For 10 crystals of space group C2/m, the table gives the minimum direct gaps, as calculated with PBE0@PBE in GPAW. Before these calculations, the structures had been relaxed with PBE. The column of mean atomic mass is derived from the formula alone.

```
crystal    mean atomic mass (u)  minimum direct gap (eV)
Na3Li2Cl5                    26                    7.362
Y2Si2O7                      31                    7.359
NbAlO4                       31                    6.452
Na3Ag2Cl5                    46                    5.066
Hf2In2O7                     64                    4.890
LiPS3                        27                    3.912
SiSn3O8                      43                    3.493
GeSn3O8                      46                    3.026
Ba2LaNbS6                    70                    2.538
Si2Sn                        58                    1.754
```

The mean atomic mass tends to be lower where the minimum direct gap is larger. Counterexample: Hf2In2O7 and GeSn3O8. Minimum direct gap: 4.890 eV and 3.026 eV. Mean atomic mass: 64 u and 46 u. So Hf2In2O7 has the larger minimum direct gap and yet the higher mean atomic mass.

For the 3 crystals that contain tin, the minimum direct gap averages 2.758 eV. For the remaining crystals it averages 5.368 eV. Range of the minimum direct gap: from 1.754 eV for Si2Sn to 7.362 eV for Na3Li2Cl5.